Ionisation energy and minimum direct gap of films that contain tellurium

For 6 films that contain tellurium, we calculated the ionisation energy and minimum direct gap with PBEsol, running VASP. Here is what came out. The crystal structures were relaxed beforehand with LDA.

| crystal | crystal structure | film | ionisation energy (eV) | minimum direct gap (eV) |
|---|---|---|---|---|
| Cd2TeSe(11-20) | P3m1 | 8.8 Å | 5.54 | 1.60 |
| Hg2TeSe(11-20) | P3m1 | 8.8 Å | 5.15 | 0.80 |
| Cd3TeSe2(10-10) | – | 11 Å, Te at the surface | 5.01 | 0.77 |
| AlAgTe2(110) | I-42d | 6.6 Å | 5.41 | 0.65 |
| Bi3SbTe4S2(010) | Cm | 8.5 Å | 4.62 | 0.52 |
| ScIn3Te4(100) | I-42m | 12.4 Å | 4.98 | 0.52 |

On the whole, the ionisation energy follows the minimum direct gap upward, although some crystals may not fit the trend. The trend does not hold for Hg2TeSe(11-20) compared with AlAgTe2(110). With 0.80 eV against 0.65 eV, Hg2TeSe(11-20) has the larger minimum direct gap, but its ionisation energy of 5.15 eV is lower than that of AlAgTe2(110), which is 5.41 eV. Of the crystals in the table, Cd2TeSe(11-20) has the highest ionisation energy, at 5.54 eV, and Bi3SbTe4S2(010) the lowest, at 4.62 eV.